# Values of Young's modulus, formation energy and elastic constant C11 for a set of crystals of three elements

We look at 13 crystals of three elements in this table. The columns hold the Young's modulus, formation energy and elastic constant C11. Every value was calculated with SevenNet using SevenNet-0.

| crystal | structure | Young's modulus (GPa) | formation energy (eV/atom) | C11 (GPa) |
|---|---|---|---|---|
| MnHI | P6_3/mmc | 31 | −0.09 | 39.31 |
| CaMnS2 | R3m | 33 | −1.17 | 62.19 |
| Sr2ClF3 | R3m | 51 | −3.55 | 84.20 |
| Ca3GeO | Pm-3m | 83 | −1.60 | 101.73 |
| Al3CuAg | P3m1 | 24 | −0.09 | 112.81 |
| Cr2NiS4 | spinel | 76 | −0.66 | 113.55 |
| BaZrO2 | R3m | 60 | −2.38 | 134.66 |
| YScN2 | P3m1 | 129 | −1.68 | 183.88 |
| Ba3Zr2O7 | I4/mmm | 160 | −3.17 | 228.29 |
| YInO3 | R32 | 146 | −2.56 | 236.83 |
| Ni3PdSi2 | P-3m1 | 99 | −0.55 | 289.12 |
| Nb6PC5 | P-31m | 113 | −0.43 | 296.68 |
| Fe2NiCu | R-3m | 166 | 0.06 | 297.85 |

For Fe2NiCu the formation energy is 0.06 eV/atom. No crystal in the table goes above that. For Sr2ClF3 it is −3.55 eV/atom, and none goes below. Look at the formation energy and Young's modulus columns side by side. No clear trend appears in this set.